Computed formation energy and band gap across crystals that contain hafnium

Using SIESTA 5.4.2 with revPBE, we obtained the formation energy and band gap of 9 crystals that contain hafnium, listed below.

| crystal | formation energy (eV/atom) | band gap (eV) |
|---|---|---|
| HfSiGe (F222) | -0.4261 | 0.000 |
| ZrHfN2 (P4/mmm) | -1.7996 | 0.000 |
| ZrHfGe2O8 (I-4) | -2.4487 | 3.630 |
| HfMoO5 (I4mm) | -2.3584 | 0.890 |
| ZrHf3O8 (I-42m) | -3.4261 | 4.357 |
| Hf3SnO8 (P-43m) | -2.8060 | 3.549 |
| Zr5HfN8 (R-3m) | -1.6573 | 0.662 |
| ZrHfN2 (P-3m1) | -1.7687 | 0.000 |
| ZrHfO4 (P-4m2) | -3.3316 | 4.181 |

For the 5 crystals that contain oxygen, the band gap averages 3.321 eV. The other crystals average 0.166 eV. The band gap and the formation energy broadly move in opposite directions: where the band gap is larger, the formation energy is mostly lower. Zr5HfN8 and ZrHfN2 (P4/mmm) go against this trend: Zr5HfN8 has the larger band gap of the two (0.662 eV against 0.000 eV), yet its formation energy is higher (-1.6573 eV/atom against -1.7996 eV/atom).